### Minimum optical phonon frequency, mean nearest-neighbour distance and density of crystals of two elements

LDA calculations in the unnamed code give the minimum optical phonon frequency, mean nearest-neighbour distance and density of the 8 crystals of two elements listed here.

| crystal | structure | min. optical phonon at Γ (cm⁻¹) | mean nearest-neighbour distance (Å) | density (g/cm³) |
|---|---|---|---|---|
| MoP | WC type | 415.55 | 2.4260 | 7.571 |
| CaF2 | fluorite | 277.60 | 2.3062 | 3.433 |
| CuAu | P4/mmm | 147.54 | 2.6617 | 15.694 |
| Nb3Sb | Pm-3n | 114.48 | 2.6780 | 9.445 |
| KAu5 | P6/mmm | 62.96 | 2.8279 | 14.100 |
| SiGe3 | C2/m | 62.03 | 2.3906 | 4.754 |
| InSe | P6_3/mmc | 17.53 | 2.6195 | 5.739 |
| WSi2 | P6/mmm | −128.81 | 2.4989 | 9.835 |

The minimum optical phonon frequency is highest for MoP and lowest for WSi2, at 415.55 cm⁻¹ and −128.81 cm⁻¹. Sorting by mean nearest-neighbour distance leaves the minimum optical phonon frequency without any clear pattern. Imaginary frequencies appear in the table with a negative sign. Each one means that the structure, as given, is not stable.